# Table of band gap, effective hole mass and effective electron mass for crystals that contain indium

I calculated the band gap, effective hole mass and effective electron mass of 7 crystals that contain indium with LDA, using GPAW 26.7.0, and collected the results in the following table. All crystals had first been relaxed with r2SCAN+D3(BJ), and these structures were then used for the calculations. The column with the mean atomic mass was added from the formulas and was not an output of the calculations.

| crystal | structure | band gap (eV) | hole mass (mₑ) | mean atomic mass (u) | electron mass (mₑ) |
|---|---|---|---|---|---|
| GaInSe2 | P-3m1 | 0.3 | 0.115 | 86 | 0.1 |
| Ga2InSe3 | Cm | 0.4 | 0.147 | 82 | 0.1 |
| Ga3InSe3S | P3m1 | 0.5 | 0.214 | 74 | 0.1 |
| GaInS2 | C2/m | 0.9 | 0.301 | 62 | 0.2 |
| In4Se3S | P1 | 0.9 | 0.292 | 91 | 0.2 |
| In4SeS3 | P1 | 1.0 | 0.336 | 79 | 0.3 |
| GaInSeS2 | Cmc2_1 | 1.2 | 0.787 | 66 | 0.2 |

GaInSeS2 had the largest band gap of all the crystals, 1.2 eV, whereas the band gap of GaInSe2 was the smallest, 0.3 eV. When the crystals were compared, those with a larger band gap mostly also had a larger effective hole mass.